Crystals of space group P6_3mc and their band gaps

The table below lists the band gaps of 7 crystals of space group P6_3mc, calculated with TPSS in VASP. The crystal structures were relaxed with PBE before these calculations. Unlike the other columns, the mean atomic mass follows from the formula alone and was not calculated.

| crystal | band gap (eV) | mean atomic mass (u) |
|---|---|---|
| ZrSiC2 | 0.693 | 35.83 |
| NbSiC2 | 0.000 | 36.25 |
| HfSiO4 | 5.120 | 45.10 |
| HfSiC2 | 1.043 | 57.65 |
| TaSiC2 | 0.000 | 58.26 |
| CdS | 1.292 | 72.23 |
| GePb2C | 0.000 | 124.76 |

Sorting the entries by band gap gives no recognizable pattern in the mean atomic mass.